Point defects in crystals that contain selenium: maximum gap near the Fermi level and change in volume per atom

Collected here are 11 point defects in crystals that contain selenium together with their maximum gap near the Fermi level and change in volume per atom, as calculated in VASP 6.6.1 with r2SCAN+D3(BJ).

| crystal | crystal structure | defect | max. gap near the Fermi level (eV) | change in volume (%) |
|---|---|---|---|---|
| Se | P3_221 | 5.56% P | 0.419 | -5.401 |
| BiSbTe2Se | R3m | Cl-doped, cell of 30 atoms | 0.272 | 0.721 |
| Sb2Te2Se | R3m | Pb-doped, cell of 35 atoms | 0.505 | 0.370 |
| Mo2Se3S | P3m1 | I-doped, cell of 24 atoms | 0.544 | 1.652 |
| InSe | P6_3/mmc | Mn-doped, cell of 32 atoms | 0.525 | -0.892 |
| Sb2Se3 | Pnma | 8.33% As | 0.615 | -0.719 |
| MoSe2 | P6_3/mmc | W-doped, cell of 24 atoms | 0.976 | 0.066 |
| Sb6Te8Se | Cm | 4.17% As | 0.323 | -1.681 |
| W2Mo2Se7S | Pm | P-doped, cell of 24 atoms | 0.636 | -1.379 |
| Hf2SeS3 | P3m1 | In-doped, cell of 24 atoms | 0.936 | -0.732 |
| HgSe | P3_221 | Ge-doped, cell of 24 atoms | 0.355 | -1.208 |

Knowing the maximum gap near the Fermi level of one of these crystals tells us little about its change in volume per atom.